This table contains calculated density of states near the Fermi level and maximum shift of a host atom for 9 silicon vacancies. Method: PBEsol. Program: unnamed code.

```
crystal,crystal structure,defect,DOS within 0.4 eV of the Fermi level (states/eV per atom),max. shift of a host atom (Å)
Ti2NiPtSi2,Pmn2_1,"Si vacancy (next to 3 Ni, 1 Pt and 5 Ti), cell of 23 atoms",0.67,0.183
HfTi7Si8,Pm,"Si vacancy (site 7 of 8), cell of 31 atoms",0.52,0.156
La2CuIr4Si3,P-4m2,"Si vacancy (4-fold site), cell of 29 atoms",0.42,0.145
MoSiC2,P3m1,"Si vacancy (site 1 of 2), cell of 31 atoms",0.42,0.218
SrAg2Si2,I4/mmm,"Si vacancy, cell of 24 atoms",0.35,0.069
TiTaSi4,Amm2,"Si vacancy (site 3 of 4), cell of 29 atoms",0.31,0.162
SiGeSn,P3m1,"Si vacancy (next to 3 Si and 1 Sn), cell of 23 atoms",0.30,2.022
Co3Ni2Si10,R-3m,"Si vacancy (site 3 of 5), cell of 44 atoms",0.30,0.041
Si7Ge4C,Cm,"Si vacancy (site 1 of 7), cell of 35 atoms",0.20,0.913
```

The Si vacancy in Co3Ni2Si10 has the smallest maximum shift of a host atom in the table, at 0.041 Å. The largest maximum shift of a host atom, 2.022 Å, is found for the Si vacancy in SiGeSn. Sorting the entries by maximum shift of a host atom does not bring the density of states near the Fermi level into any clear order.